The table below lists the density, reflectance at 589 nm and mean nearest-neighbour distance of 16 crystals that contain gallium, all calculated with r2SCAN in VASP.

| crystal | structure | density (g/cm³) | reflectance at 589 nm (%) | mean nearest-neighbour distance (Å) |
|---|---|---|---|---|
| V2MnGa2Ni3 | Pn-3m | 8.316 | 56 | 2.4834 |
| VMnGaNi | F-43m | 8.237 | 53 | 2.4846 |
| GdGaO3 | cubic perovskite | 8.204 | 15 | 2.0672 |
| Ga8AgAu | C222 | 7.756 | 79 | 2.6121 |
| PrGaO3 | cubic perovskite | 7.526 | 14 | 2.0845 |
| ZnGa2In2CdO8 | Pm | 6.521 | 13 | 2.0086 |
| GaCd2AgO4 | I-42m | 6.471 | 13 | 2.0067 |
| GaCd2AgO4 | I-4 | 6.435 | 13 | 2.0060 |
| AlGa7C6 | Pm | 5.700 | 31 | 2.0050 |
| AgGaS2 | I-42d | 4.670 | 22 | 2.3532 |
| Ga2InAgS4 | I4/m | 4.580 | 24 | 2.4301 |
| AlGa3Te2Se2S2 | P1 | 4.317 | 23 | 2.3832 |
| Ga2TeS2 | I4_1md | 4.234 | 22 | 2.3495 |
| GaInS3 | Cc | 3.797 | 20 | 2.2892 |
| Ga2S3 | Cc | 3.574 | 20 | 2.2469 |
| Mg2GaAgS4 | I-42m | 3.338 | 17 | 2.3579 |

For reflectance at 589 nm, the 5 crystals that contain oxygen average 14 %, against 33 % for the others. As a rule, mean nearest-neighbour distance and reflectance at 589 nm rise together in this table. Not every pair fits. With a mean nearest-neighbour distance of 2.3579 Å, Mg2GaAgS4 is ahead of AlGa7C6 at 2.0050 Å, but its reflectance at 589 nm of 17 % is lower than the 31 % of AlGa7C6.